# Work function and density of states near the Fermi level for films that contain mercury

The work function and density of states near the Fermi level of 7 films that contain mercury in this table come from PBE calculations in GPAW. All geometries come from an earlier relaxation with PBEsol.

```
crystal          crystal structure                     film  work function (eV)  DOS within 0.2 eV of the Fermi level (states/eV per atom)
HgRu2Si(110)                P4/mmm                    8.3 Å               4.703                                                        1.1
HgTe(100)                    I-4m2                   11.8 Å               4.405                                                        0.3
Li4Cd2AgHg(110)                  –   9 Å, Hg at the surface               3.834                                                        0.4
Ca3Hg2(100)                 P4/mbm                    8.4 Å               2.996                                                        0.7
Sr4AuHgC2(001)                   –  10 Å, Hg at the surface               2.807                                                        1.1
BaHgPb(001)                   C2/m                   18.3 Å               2.778                                                        0.4
RbHg2(100)                    Imma                   10.6 Å               2.767                                                        0.6
```

Sorting by the density of states near the Fermi level leaves the work function without a clear pattern.